# Formation energy and bulk modulus of crystals that contain tungsten

The table below gives the formation energy and bulk modulus for 7 crystals that contain tungsten, all of them calculated with PBE+D3(BJ) in VASP.

| crystal | structure | formation energy (eV/atom) | bulk modulus (GPa) |
|---|---|---|---|
| WMoTe2Se2 | Pmn2_1 | -0.329 | 48 |
| WS2 | CdI2 type | -0.656 | 58 |
| ZrWTeSe3 | P3m1 | -0.676 | 43 |
| TaNbW2Se8 | P-6m2 | -0.679 | 55 |
| WSeS | R3m | -0.745 | 62 |
| NbWSe2S2 | P3m1 | -0.864 | 58 |
| TaWS4 | P-6m2 | -1.042 | 63 |

On the whole, the formation energy falls as the bulk modulus rises: where the bulk modulus is higher, the formation energy is mostly lower. This does not hold for WS2 and TaNbW2Se8. Although WS2 has the higher bulk modulus (58 GPa against 55 GPa), its formation energy (-0.656 eV/atom) is higher than that of TaNbW2Se8 (-0.679 eV/atom). Averaged over the 4 crystals that contain sulfur, the formation energy is -0.827 eV/atom. For the other crystals the mean is -0.561 eV/atom.